## Young's modulus and longitudinal speed of sound across a set of crystals of space group Cm

Using UPET 0.3.1 with PET-OMAD-S, the Young's modulus and longitudinal speed of sound were calculated for 7 crystals of space group Cm, and the results are gathered in the table.

| crystal | Young's modulus (GPa) | longitudinal speed of sound (km/s) |
|---|---|---|
| Zr5HfC3N3 | 374 | 7.324 |
| YScAlN3 | 288 | 8.345 |
| Y3Sc2Al3N8 | 270 | 8.054 |
| Sc5AlN6 | 198 | 8.521 |
| Ge7Sn3C2 | 90 | 4.527 |
| MgZn3Se4 | 59 | 4.245 |
| ZnCd3Hg4Te8 | 35 | 2.912 |

The Young's modulus spans from 35 GPa for ZnCd3Hg4Te8 up to 374 GPa for Zr5HfC3N3. Broadly, crystals with a higher Young's modulus also tend to have a higher longitudinal speed of sound. Zr5HfC3N3 does not fit this tendency: its Young's modulus is higher than that of Sc5AlN6 (374 GPa against 198 GPa), yet its longitudinal speed of sound is lower (7.324 km/s against 8.521 km/s).